Table of volume per atom, formation energy and maximum atomic spin moment for crystals that contain potassium

Using VASP 6.6.1 and PBE+U, we calculated the volume per atom, formation energy and maximum atomic spin moment for 10 crystals that contain potassium, and the table shows the results.

```
crystal	volume per atom (Å³)	formation energy (eV/atom)	max. spin moment of an atom (μB)
K6Mn2O5 (P4_2/mnm)	22.07	-1.526	4.4
K2Mn4O9 (P4_2/m)	15.94	-1.624	3.0
K4Mn2O5 (P2_1/c)	17.79	-1.753	4.0
K2NiGeO4 (Pc)	15.86	-1.858	1.8
K3Mn2O2F7 (C2/c)	15.61	-2.542	2.8
KVSiO4 (P6_3)	16.59	-2.747	1.9
K2ZrFe3F12 (R-3m)	17.75	-3.110	3.8
K2CaNiF6 (P4/mmm)	15.70	-3.183	1.8
K2NaVF6 (R-3m)	15.31	-3.194	1.9
KZr2NiF11 (P-1)	15.05	-3.637	1.9
```

The formation energy generally follows the volume per atom. Crystals with a larger volume per atom mostly show a higher formation energy, even if not all of them do. Not every crystal fits. K2ZrFe3F12 has a volume per atom of 17.75 Å³ and K2NiGeO4 one of 15.86 Å³, so the volume per atom of K2ZrFe3F12 is larger. Yet the formation energy of K2ZrFe3F12 is lower: -3.110 eV/atom against -1.858 eV/atom. On average, the volume per atom is 17.85 Å³ for the 4 crystals that contain manganese and 16.04 Å³ for the others. No crystal in the table exceeds the volume per atom of K6Mn2O5, at 22.07 Å³, and none falls below that of KZr2NiF11, at 15.05 Å³. With 15.94 Å³ and 15.70 Å³, K2Mn4O9 and K2CaNiF6 are almost twins in volume per atom. Their formation energy is another matter: -1.624 eV/atom for K2Mn4O9, -3.183 eV/atom for K2CaNiF6.

These calculations say nothing about whether each crystal can be made in practice. Some of them exist only on paper.